I calculated the distance to the site's neighbours, density of states near the Fermi level and change in volume per atom of 10 point defects in crystals that contain iron with r2SCAN in VASP, and the table below lists the results.

| crystal | crystal structure | defect | mean distance to neighbours (Å) | DOS within 0.4 eV of the Fermi level (states/eV per atom) | change in volume (%) |
|---|---|---|---|---|---|
| AlFe3 | Fm-3m | 25% Pb | 2.64 | 0.7 | 5.327 |
| FeCo2O4 | Imma | 25% Mn | 2.00 | 0.2 | 2.191 |
| Fe2O3 | R-3c | 8.33% P | 2.24 | 0.3 | 1.393 |
| SrFe2As2 | I4/mmm | 10% Sn | 2.47 | 0.7 | 1.150 |
| HfCrFe2 | P4/mmm | 25% Zr | 2.81 | 1.0 | 0.419 |
| FeTe2 | Pnnm | 12.5% Co | 2.58 | 0.5 | 0.392 |
| FeB4 | Pnnm | 6.25% C | 1.89 | 0.3 | −0.514 |
| FeW3 | Fm-3m | Cu-doped, cell of 32 atoms | 2.66 | 0.6 | −1.174 |
| ZrInFeCo | F-43m | 25% Ta | 2.62 | 0.7 | −1.531 |
| FePdSi4 | R-3m | Ni-doped, cell of 24 atoms | 2.34 | 0.4 | −3.288 |

As a rule, a higher density of states near the Fermi level goes with a larger distance to the site's neighbours in this table. An exception I find is SrFe2As2 with 10% Sn, whose density of states near the Fermi level (0.7 states/eV per atom) is higher than that of Cu-doped FeW3 (0.6 states/eV per atom) while its distance to the site's neighbours (2.47 Å) is smaller than that of Cu-doped FeW3 (2.66 Å). In this set the distance to the site's neighbours is smallest for FeB4 with 6.25% C (1.89 Å) and largest for HfCrFe2 with 25% Zr (2.81 Å).